# Distance to the site's neighbours, substitution energy and change in volume per atom of point defects in crystals that contain silicon: calculated values

Calculations with PET-OMAD-S in UPET were made for 14 point defects in crystals that contain silicon, and the distance to the site's neighbours, substitution energy and change in volume per atom obtained from them are listed below.

\begin{tabular}{lrrrrr}
\hline
crystal & crystal structure & defect & mean distance to neighbours (Å) & substitution energy (eV) & change in volume (\%) \\
\hline
Si3C & R3m & P-doped, cell of 28 atoms & 2.05 & 1.545 & 2.0 \\
Zr2Si & I4/mcm & Ga-doped, cell of 24 atoms & 2.79 & 0.974 & 0.6 \\
Ti5Si3C & P6\_3/mcm & V-doped, cell of 36 atoms & 2.53 & 0.109 & -0.8 \\
WMoSi4 & P2\_1/m & As-doped, cell of 24 atoms & 2.65 & 1.016 & 0.8 \\
ZrTiSi2 & Pmn2\_1 & Ge-doped, cell of 32 atoms & 2.66 & 0.325 & 0.4 \\
Si3Ge & R3m & Al-doped, cell of 28 atoms & 2.42 & 0.605 & 0.7 \\
Mg2Si2AsP3 & C2 & Te-doped, cell of 64 atoms & 2.70 & 0.233 & 0.7 \\
Co3NiSi8 & Pm-3m & Zn-doped, cell of 24 atoms & 2.38 & 1.077 & 0.8 \\
ZnSiAs2 & I-42d & Bi-doped, cell of 32 atoms & 2.71 & 1.424 & 3.1 \\
PdSi & P2\_13 & Ga-doped, cell of 32 atoms & 2.78 & -0.587 & 0.2 \\
WMo2Si6 & C222 & P-doped, cell of 36 atoms & 2.60 & 0.539 & -0.1 \\
WSiGe & Pmmn & Al-doped, cell of 24 atoms & 2.68 & -0.467 & -0.1 \\
Ti3Ta3Si2C4 & P3m1 & Hf-doped, cell of 48 atoms & 2.25 & -0.290 & 0.5 \\
HfTi3Si4 & Pm & Sc-doped, cell of 32 atoms & 2.68 & 0.060 & 0.2 \\
\hline
\end{tabular}

The values of the substitution energy spanned the range between Ga-doped PdSi, with -0.587 eV, and P-doped Si3C, with 1.545 eV. Where the substitution energy was higher, the change in volume per atom was mostly larger too. This did not hold for P-doped WMo2Si6 and Hf-doped Ti3Ta3Si2C4. The substitution energy of P-doped WMo2Si6 was higher (0.539 eV against -0.290 eV), while its change in volume per atom was smaller (-0.1 % against 0.5 %).

All defects were treated as neutral. Their energies were given for atoms exchanged with the pure elements.